Calculated gap between filled and empty levels, maximum atomic spin moment and substitution energy of point defects in crystals that contain oxygen

We calculated the gap between filled and empty levels, maximum atomic spin moment and substitution energy of 15 point defects in crystals that contain oxygen with r2SCAN, using the unnamed code. The values are collected below.

```
crystal,crystal structure,defect,gap between filled and empty levels (eV),max. spin moment of an atom (μB),substitution energy (eV)
TiO2,P3_121,"F-doped, cell of 27 atoms",0.09,0.211,0.745
La2MgCoO6,R-3,"Rh-doped, cell of 40 atoms",0.00,0.782,1.033
ZnO,wurtzite,"Co-doped, cell of 48 atoms",0.09,2.510,1.146
ZnAlGaO4,Imma,"Li-doped, cell of 28 atoms",0.00,0.124,1.478
Ge2SnO6,C2/c,"Ga-doped, cell of 36 atoms",0.00,0.245,1.899
TaNbO5,P1,"Ti-doped, cell of 42 atoms",0.00,0.099,1.996
AlGaIn2O6,P-6m2,"Zn-doped, cell of 30 atoms",0.00,0.106,2.727
HfPbO3,R3c,"Ag-doped, cell of 30 atoms",0.28,0.185,3.300
MgBe3O4,I-42m,"Cu-doped, cell of 64 atoms",0.83,0.654,4.829
MnNiHO3,Cmc2_1,"Au-doped, cell of 24 atoms",1.36,3.376,5.066
Al2O3,R3m,"Zn-doped, cell of 35 atoms",0.00,0.119,5.663
Ca2SnO4,Pbam,"Au-doped, cell of 28 atoms",0.60,0.332,5.869
ScAlIn2O6,R3,"Zn-doped, cell of 40 atoms",0.00,0.124,6.105
LaAlO3,R-3c,"Cu-doped, cell of 70 atoms",1.52,1.055,7.330
SrTiO3,I4/mcm,"C-doped, cell of 40 atoms",1.29,1.078,8.576
```

Across the table the maximum atomic spin moment ranges from 0.099 μB for Ti-doped TaNbO5 to 3.376 μB for Au-doped MnNiHO3. There is a general tendency for the maximum atomic spin moment to be larger in crystals where the gap between filled and empty levels is larger. Compare Ag-doped HfPbO3 and Rh-doped La2MgCoO6: the gap between filled and empty levels of Ag-doped HfPbO3 is larger (0.28 eV against 0.00 eV), while its maximum atomic spin moment of 0.185 μB is smaller than the 0.782 μB of Rh-doped La2MgCoO6. All defects are treated as neutral. Defect energies refer to exchange of atoms with the pure elements.